Crystals of two elements: Young's modulus and Grüneisen parameter

This section looks at 16 crystals of two elements. For each of them, the Young's modulus and Grüneisen parameter were calculated with PET-OMAD-S, using UPET 0.3.1.

```
crystal             Young's modulus (GPa)  Grüneisen parameter at 300 K
SrCa (P4/mmm)                       19.18                         1.132
CdO (P4_2/mnm)                      43.81                         0.028
SrAs (P-62m)                        57.28                         1.428
SiSn (Imm2)                         61.74                         0.489
ScNi (CsCl type)                   122.84                         1.679
BaPd5 (P6/mmm)                     122.98                         1.922
MgO (zinc blende)                  130.49                         0.747
TiGa (P4/mmm)                      156.02                         1.505
TiMo3 (Cmmm)                       183.08                         1.539
ZnPt3 (Cu3Au type)                 189.03                         2.300
ScN (P6_3/mmc)                     199.79                         1.272
AlRu (P2_13)                       203.93                         1.845
NbP (WC type)                      253.32                         1.619
GeO2 (Pa-3)                        379.16                         1.606
IrRu (WC type)                     493.22                         2.442
IrRu (P4/mmm)                      613.86                         2.371
```

The Young's modulus and the Grüneisen parameter seem to follow each other: in most cases, a crystal with a higher Young's modulus also has a larger Grüneisen parameter. ScN and ScNi go against this tendency. ScN has the higher Young's modulus of the two (199.79 GPa against 122.84 GPa), but its Grüneisen parameter (1.272) is smaller than that of ScNi (1.679). Taking only the 3 crystals that contain ruthenium, the mean Grüneisen parameter comes out as 2.219, compared with 1.328 for the remaining ones.